We calculate the effective electron mass and effective hole mass of 10 crystals that contain selenium. We use vdW-DF-C09 and run the calculations in SIESTA. The table below shows the results. The geometries are those relaxed with PBEsol, not with the method used for the values. The column of mean atomic mass needs no calculation. The formula determines it.

```
crystal,structure,electron mass (mₑ),hole mass (mₑ),mean atomic mass (u)
Mg2GeSe2O2,Cm,0.27,1.2,44.5
MgSe,wurtzite,0.19,0.5,51.6
Sr2SeSO2,Cc,0.71,1.4,53.0
MgZn4Se4S,R3m,0.13,0.3,63.4
Mg2TeSe,Cm,0.20,0.6,63.8
Mg4Te3Se,Cm,0.21,0.5,69.9
ZnCdSe2,P6_3mc,0.08,0.2,83.9
Cd6TeSe3S2,Cm,0.07,0.2,91.9
LaLuMgSe4,I4mm,0.59,0.6,93.4
Cd6Te2Se3S,Cm,0.06,0.2,99.9
```

The 3 crystals that contain cadmium have a mean effective hole mass of 0.2 mₑ. The others have a mean of 0.7 mₑ. Crystals with a larger effective hole mass mostly have a larger effective electron mass as well. An exception is Mg2GeSe2O2 against LaLuMgSe4. Its effective hole mass is larger (1.2 mₑ against 0.6 mₑ), yet its effective electron mass is smaller (0.27 mₑ against 0.59 mₑ).